The table lists the density, volume per atom and density of states near the Fermi level of 7 crystals that contain thallium, as calculated with PBEsol in VASP.

```
crystal     structure  density (g/cm³)  volume per atom (Å³)  DOS within 0.2 eV of the Fermi level (states/eV per atom)
NaTlO          P4/nmm            6.726                 20.03                                                       0.31
TlAuBi2        P4/mmm           13.034                 26.09                                                       0.51
Cr3TlB4          Pmmm            8.656                  9.68                                                       0.65
Ce3Tl      Cu3Au type            9.928                 26.12                                                       3.32
Li2TlCuS2       P-6m2            5.348                 17.90                                                       0.15
Tl6Mo           Fm-3m           12.093                 25.94                                                       0.98
La3Tl      Cu3Au type            8.405                 30.68                                                       1.38
```

Where the volume per atom is larger, the density of states near the Fermi level is usually higher too. One exception is given by NaTlO and Cr3TlB4, with values of volume per atom of 20.03 Å³ and 9.68 Å³ and values of density of states near the Fermi level of 0.31 states/eV per atom and 0.65 states/eV per atom. Here the crystal with the larger volume per atom, NaTlO, has the lower density of states near the Fermi level. Values of density of states near the Fermi level of 3.32 states/eV per atom for Ce3Tl and 0.98 states/eV per atom for Tl6Mo are found, despite nearly equal values of volume per atom of 26.12 Å³ and 25.94 Å³.